**A table of change in volume per atom, maximum gap near the Fermi level, distance to the site's neighbours and maximum atomic spin moment for point defects in crystals that contain scandium**

For this table we took 15 point defects in crystals that contain scandium and ran r2SCAN calculations in the unnamed code to get their change in volume per atom, maximum gap near the Fermi level, distance to the site's neighbours and maximum atomic spin moment.

| crystal | crystal structure | defect | change in volume (%) | max. gap near the Fermi level (eV) | mean distance to neighbours (Å) | max. spin moment of an atom (μB) |
|---|---|---|---|---|---|---|
| ScIn3S6 | R3 | As-doped, cell of 30 atoms | 1.3 | 0.48 | 2.759 | 0.4 |
| Sc2O3 | R-3c | 25% Pb | 7.9 | 2.85 | 2.400 | 0.2 |
| SrSc2O4 | Cmcm | Pb-doped, cell of 42 atoms | 2.3 | 1.36 | 2.331 | 0.2 |
| ScN | zinc blende | Cd-doped, cell of 32 atoms | 0.8 | 2.70 | 2.266 | 0.1 |
| Sc2AlInO6 | R3 | Cd-doped, cell of 40 atoms | 3.3 | 3.81 | 2.220 | 0.1 |
| YSc3AlN5 | Cm | Mn-doped, cell of 30 atoms | −0.8 | 0.34 | 2.213 | 3.4 |
| YScTa2O8 | P2 | Zr-doped, cell of 48 atoms | −0.4 | 4.58 | 2.153 | 0.1 |
| MgSc2GeO6 | P2_1/c | N-doped, cell of 40 atoms | 0.8 | 2.71 | 2.119 | 0.6 |
| LaSc2RuO6 | R3 | 25% Zr | 1.7 | 1.72 | 2.113 | 0.6 |
| ScNbO4 | P2/c | Sn-doped, cell of 48 atoms | 0.7 | 3.83 | 2.059 | 0.3 |
| ScGa2N3 | P6_3mc | C-doped, cell of 48 atoms | 0.5 | 1.23 | 2.059 | 0.4 |
| ScVO4 | I4_1/a | Pb-doped, cell of 24 atoms | 4.9 | 2.40 | 2.057 | 0.2 |
| Sc6TeO12 | R-3 | Ti-doped, cell of 38 atoms | 0.0 | 2.21 | 2.001 | 0.2 |
| YScSi2O7 | C2 | Sb-doped, cell of 33 atoms | 2.9 | 2.03 | 1.947 | 0.2 |
| BaSc2Se4O12 | P-1 | Ga-doped, cell of 38 atoms | 0.8 | 4.41 | 1.763 | 0.1 |

Zr-doped YScTa2O8 stood out with the largest maximum gap near the Fermi level of the set, 4.58 eV, and Mn-doped YSc3AlN5 with the smallest maximum gap near the Fermi level, 0.34 eV. On the whole, maximum gap near the Fermi level and maximum atomic spin moment pulled in opposite directions here. Where the maximum gap near the Fermi level was larger, the maximum atomic spin moment was mostly smaller. Take N-doped MgSc2GeO6 and Pb-doped SrSc2O4. N-doped MgSc2GeO6 had a larger maximum gap near the Fermi level (2.71 eV vs. 1.36 eV) but a larger maximum atomic spin moment (0.6 μB vs. 0.2 μB), which went against the trend.